Calculated values of work function and density of states near the Fermi level are given below for 10 films with (110) faces. All calculations were performed with LDA in SIESTA 5.4.2. Structural relaxation had been carried out separately, with r2SCAN, prior to these calculations.

```
crystal	crystal structure	film	work function (eV)	DOS within 0.2 eV of the Fermi level (states/eV per atom)
Li2GaAu(110)	F-43m	6.5 Å	3.684	0.4
ZrAg5(110)	P4/mmm	6.2 Å	4.219	0.5
Nb8Au(110)	I4/mmm	6.8 Å	4.270	1.3
Nb2PtRu(110)	P4/mmm	8.1 Å	4.399	1.0
RuMoSi(110)	half-Heusler	10.2 Å	4.454	0.7
TaAlCo2(110)	Heusler	6.2 Å	4.527	0.8
ZnNi(110)	P4/mmm	5.7 Å	4.572	0.5
Si3C(110)	Imm2	12.9 Å	4.610	0.2
NbAlRu2(110)	P4/mmm	6.5 Å	4.666	0.8
IrO2(110)	I4_1/amd	8.2 Å	6.443	0.6
```

Of the listed crystals, Nb8Au(110) has the highest density of states near the Fermi level, at 1.3 states/eV per atom, and Si3C(110) the lowest, at 0.2 states/eV per atom. The density of states near the Fermi level and the work function do not appear to be related in any clear way here. A mean density of states near the Fermi level of 1.0 states/eV per atom is found for the 3 crystals that contain niobium. For the others, the mean is 0.5 states/eV per atom.